# Crystals that contain gallium: entropy at 298 K and elastic constant C13

I calculated the entropy at 298 K and elastic constant C13 for 9 crystals that contain gallium with PET-OMAD-S, using UPET, and list the results below.

| crystal | structure | entropy at 298 K (J/(K·mol of atoms)) | C13 (GPa) |
|---|---|---|---|
| AlGa2N3 | I-4m2 | 15 | 143.87 |
| Ga3P2N | P3m1 | 25 | 55.19 |
| GaBAs2 | P-4m2 | 25 | 61.25 |
| AlGa3P4 | R3m | 25 | 40.93 |
| Al2GaInP4 | P-42m | 26 | 60.22 |
| Li3Ga2 | R-3m | 28 | 6.87 |
| ZnGa2Se4 | I-4 | 36 | 30.60 |
| AlGa2Sb3 | P3m1 | 37 | 24.57 |
| GaAgTe2 | I-42d | 44 | 38.41 |

The elastic constant C13 is highest for AlGa2N3 and lowest for Li3Ga2. As a rule, a higher entropy at 298 K goes with a lower elastic constant C13 here, with some exceptions. The tendency does not hold for GaAgTe2 and Li3Ga2. Although GaAgTe2 has the higher entropy at 298 K, 44 J/(K·mol of atoms) compared with 28 J/(K·mol of atoms), its elastic constant C13 of 38.41 GPa is higher than the 6.87 GPa of Li3Ga2.